Below are the substitution energy, maximum gap near the Fermi level and maximum atomic spin moment of 8 point defects in crystals that contain sodium. None of these numbers comes from experiment. They were all calculated in VASP at the PBEsol level.

| crystal | crystal structure | defect | substitution energy (eV) | max. gap near the Fermi level (eV) | max. spin moment of an atom (μB) |
|---|---|---|---|---|---|
| Na3BiO4 | P2/c | Ag-doped, cell of 32 atoms | 2.799 | 1.89 | 0.027 |
| NaAgBr2 | R-3m | Se-doped, cell of 28 atoms | 1.935 | 1.68 | 0.217 |
| NaLaO2 | R-3m | Zn-doped, cell of 28 atoms | 2.711 | 2.01 | 0.230 |
| NaLiAsPN4 | I-4 | O-doped, cell of 32 atoms | -1.730 | 2.12 | 0.241 |
| NaBr | rock salt | Hg-doped, cell of 32 atoms | 3.315 | 1.98 | 0.334 |
| NaLi4F5 | I4/mmm | Zn-doped, cell of 50 atoms | 4.986 | 5.03 | 0.369 |
| NaLaZr2O6 | Imm2 | N-doped, cell of 30 atoms | 5.410 | 2.36 | 0.507 |
| PaNa3F8 | I4/mmm | Sr-doped, cell of 24 atoms | -1.824 | 5.08 | 0.523 |

There is a trend here. As the maximum atomic spin moment goes up, the maximum gap near the Fermi level tends to go up too. Expect some exceptions. Here is a case that breaks the rule. Se-doped NaAgBr2 has a maximum atomic spin moment of 0.217 μB, Ag-doped Na3BiO4 one of 0.027 μB. So the maximum atomic spin moment is larger for Se-doped NaAgBr2. Its maximum gap near the Fermi level is 1.68 eV, though, and that is smaller than 1.89 eV for Ag-doped Na3BiO4. Which crystal has the largest maximum atomic spin moment? It is Sr-doped PaNa3F8, at 0.523 μB. The smallest belongs to Ag-doped Na3BiO4, at 0.027 μB. These are neutral defects. Their energies are given for atoms exchanged with the pure elements.